## Computed change in volume per atom, distance to the site's neighbours and substitution energy for a set of nitrogen-doped crystals

The table below collects the calculated change in volume per atom, distance to the site's neighbours and substitution energy of 19 nitrogen-doped crystals, obtained with SevenNet-0 in SevenNet 0.13.0.

```
crystal     crystal structure                     defect  change in volume (%)  mean distance to neighbours (Å)  substitution energy (eV)
Li5CuSO2               P4/mmm  N-doped, cell of 36 atoms                 -4.86                             2.45                      3.46
Si3C2                    R-3m  N-doped, cell of 40 atoms                 -0.70                             1.88                     -1.00
TaNbO5                 Pmc2_1  N-doped, cell of 28 atoms                 -0.54                             2.04                      4.37
GeC               zinc blende  N-doped, cell of 32 atoms                 -0.32                             2.02                     -0.96
MgCu2O3                  Pmmn  N-doped, cell of 48 atoms                 -0.27                             2.00                      3.43
Al6O                     R-3m  N-doped, cell of 28 atoms                 -0.12                             1.79                      2.97
Mg3Zn5O8                   Pm  N-doped, cell of 32 atoms                  0.09                             1.97                      4.18
LuScSi2O7                  C2  N-doped, cell of 33 atoms                  0.24                             1.72                      5.09
ZrHf2TiO8                C222  N-doped, cell of 48 atoms                  0.25                             2.05                      4.81
Zn2Al3InO8                 Cm  N-doped, cell of 28 atoms                  0.36                             2.05                      4.49
InGaZnO4                  R3m  N-doped, cell of 28 atoms                  0.40                             2.14                      4.29
GaIn3O6                    R3  N-doped, cell of 40 atoms                  0.68                             2.14                      4.44
KNbO3                    P4mm  N-doped, cell of 40 atoms                  0.92                             1.82                      4.46
HfSnO4                   Cmmm  N-doped, cell of 24 atoms                  0.93                             2.07                      4.72
Mg3ZnO4                  Pmm2  N-doped, cell of 32 atoms                  0.93                             2.07                      4.95
SiGeO4                   Cmmm  N-doped, cell of 24 atoms                  1.00                             1.87                      4.77
Ga2O3                    C2/m  N-doped, cell of 30 atoms                  1.07                             1.94                      4.71
TiO2                 P4_2/mnm  N-doped, cell of 24 atoms                  1.15                             1.93                      4.40
Ta3NbO10                 Amm2  N-doped, cell of 28 atoms                  1.37                             2.02                      4.92
```

At the top of the range in change in volume per atom stands N-doped Ta3NbO10 with 1.37 %, while N-doped Li5CuSO2, with -4.86 %, sits at the bottom. As a rule, the substitution energy tends to be higher where the change in volume per atom is larger. Against this tendency, N-doped TiO2 has a larger change in volume per atom than N-doped LuScSi2O7 (1.15 % against 0.24 %) but a lower substitution energy (4.40 eV against 5.09 eV). Only neutral defects are treated, and their energies are for atoms exchanged with the pure elements.